## Calculated formation energy, density of states near the Fermi level and volume per atom of crystals of space group P4/mmm

The table below lists the formation energy, density of states near the Fermi level and volume per atom of 6 crystals of space group P4/mmm, calculated with AM05 in SIESTA.

<table>
<tr><th>crystal</th><th>formation energy (eV/atom)</th><th>DOS within 0.2 eV of the Fermi level (states/eV per atom)</th><th>volume per atom (Å³)</th></tr>
<tr><td>Sr2TaSnO6</td><td>−2.597</td><td>0.07</td><td>14.394</td></tr>
<tr><td>BaAl2SnO6</td><td>−2.397</td><td>0.25</td><td>10.813</td></tr>
<tr><td>LiInSe</td><td>−0.507</td><td>0.35</td><td>25.535</td></tr>
<tr><td>Al4Ni3Ru</td><td>−0.667</td><td>0.37</td><td>12.135</td></tr>
<tr><td>AgMo</td><td>0.499</td><td>0.68</td><td>15.746</td></tr>
<tr><td>NiRu</td><td>0.170</td><td>1.35</td><td>11.856</td></tr>
</table>

In terms of formation energy, the extremes are AgMo (0.499 eV/atom) and Sr2TaSnO6 (−2.597 eV/atom). On the whole, the formation energy tends to rise with the density of states near the Fermi level. Compare Al4Ni3Ru with LiInSe: the former has the higher density of states near the Fermi level, at 0.37 states/eV per atom against 0.35 states/eV per atom, but its formation energy of −0.667 eV/atom is lower than the −0.507 eV/atom of LiInSe.